The table below lists the electron affinity, layer spacing and minimum direct gap of 11 sheets that contain cadmium, all calculated with rev-vdW-DF2 in VASP 6.6.1.

| crystal | form | electron affinity (eV) | layer spacing (Å) | minimum direct gap (eV) |
|---|---|---|---|---|
| ZnCdH4O4 | 2 layers | 2.3 | 4.6098 | 2.0 |
| CdH2O2 | 3 layers | 2.7 | 4.6290 | 1.8 |
| Zn3CdCl8 | 2 layers | 4.0 | 5.8650 | 4.0 |
| CdCl2 | 4 layers | 4.6 | 5.8728 | 3.5 |
| CdBr2 | parallel, Br over a deeper Br | 4.5 | 6.3076 | 2.9 |
| CdPbBr4 | 2 layers | 4.3 | 6.3187 | 3.0 |
| CdSnP2S6 | 3 layers | 4.3 | 6.4555 | 1.6 |
| CdPSe3 | 2 layers | 4.7 | 6.6803 | 1.4 |
| CdI2 | 4 layers | 4.2 | 6.8636 | 2.4 |
| CdPTe3 | 2 layers | 4.7 | 6.9435 | 0.6 |
| CdMoTeO6 | 2 layers | 5.2 | 9.0858 | 3.1 |

As a rule, a larger electron affinity goes along with a larger layer spacing in this table, though it doesn't hold for every pair. CdCl2 and CdI2 go against it. The electron affinity of CdCl2 is larger than that of CdI2 (4.6 eV and 4.2 eV), but the layer spacing of CdCl2 is smaller: 5.8728 Å compared with 6.8636 Å.